Table lists 11 tellurium vacancies with gap between filled and empty levels and defect formation energy, calculated with rev-vdW-DF2 in Quantum ESPRESSO.

| crystal | crystal structure | defect | gap between filled and empty levels (eV) | defect formation energy (eV) |
|---|---|---|---|---|
| GeSb2Te2Se2 | R3m | Te vacancy (next to 3 Ge and 3 Sb), cell of 27 atoms | 0.24 | 1.5 |
| GeSb2Te4 | R3m | Te vacancy (next to 3 Sb), cell of 27 atoms | 0.13 | 1.5 |
| GeBiSb3Te7 | P3m1 | Te vacancy (site 5 of 7), cell of 35 atoms | 0.28 | 1.9 |
| Mo2Te2SeS | P3m1 | Te vacancy (site 4 of 4), cell of 35 atoms | 0.00 | 2.0 |
| YGe2SbTe5 | P3m1 | Te vacancy (next to 3 Ge and 3 Sb), cell of 35 atoms | 0.18 | 2.2 |
| WMoTe2Se2 | P-6m2 | Te vacancy, cell of 23 atoms | 0.23 | 2.3 |
| Ge2Bi2Te5 | P-3m1 | Te vacancy (next to 6 Ge), cell of 35 atoms | 0.00 | 2.3 |
| WMoTe3S | P3m1 | Te vacancy (site 1 of 3), cell of 23 atoms | 0.12 | 2.3 |
| WTeSe | P-3m1 | Te vacancy, cell of 23 atoms | 0.26 | 2.4 |
| ScGe2SbTe5 | P3m1 | Te vacancy (next to 3 Ge and 3 Sc), cell of 35 atoms | 0.54 | 2.8 |
| WMoTe4 | P-6m2 | Te vacancy (next to 3 Mo), cell of 23 atoms | 0.14 | 2.8 |

Checked gap between filled and empty levels against defect formation energy: no clear connection in these data. Mean gap between filled and empty levels: 0.27 eV for the 5 crystals that contain antimony, 0.12 eV for the others. The defects are neutral. Their energies refer to atoms exchanged with the pure elements.